Point defects in crystals that contain germanium: change in volume per atom, gap between filled and empty levels and distance to the site's neighbours

The table lists change in volume per atom, gap between filled and empty levels and distance to the site's neighbours for 8 point defects in crystals that contain germanium, all computed with HSE06 in the unnamed plane-wave code.

| crystal | crystal structure | defect | change in volume (%) | gap between filled and empty levels (eV) | mean distance to neighbours (Å) |
|---|---|---|---|---|---|
| In2GeTe | I-42d | As-doped, cell of 32 atoms | 0.9 | 0.00 | 2.6832 |
| GeN2 | Pa-3 | 12.5% F | 4.0 | 3.28 | 2.0722 |
| ZnGeSb2 | I-42d | Al-doped, cell of 32 atoms | 1.1 | 0.00 | 2.6879 |
| CaGe2O5 | Pbam | P-doped, cell of 32 atoms | 5.1 | 1.78 | 2.2238 |
| Sc2Ge2O7 | C2/m | Bi-doped, cell of 33 atoms | 2.3 | 1.72 | 2.0641 |
| GeO2 | P3_121 | 4.17% Se | 4.6 | 3.41 | 2.2725 |
| ZnGeO3 | R3c | P-doped, cell of 40 atoms | 4.4 | 1.90 | 2.1972 |
| Ge | diamond | 6.25% Li | -0.5 | 0.00 | 2.7564 |

Crystals with a larger gap between filled and empty levels mostly have a larger change in volume per atom too. An exception: GeN2 with 12.5% F has a larger gap between filled and empty levels than P-doped CaGe2O5 (3.28 eV, 1.78 eV), and still its change in volume per atom is smaller (4.0 %, 5.1 %). P-doped CaGe2O5 tops the table in change in volume per atom with 5.1 %, while Ge with 6.25% Li sits at the bottom with -0.5 %.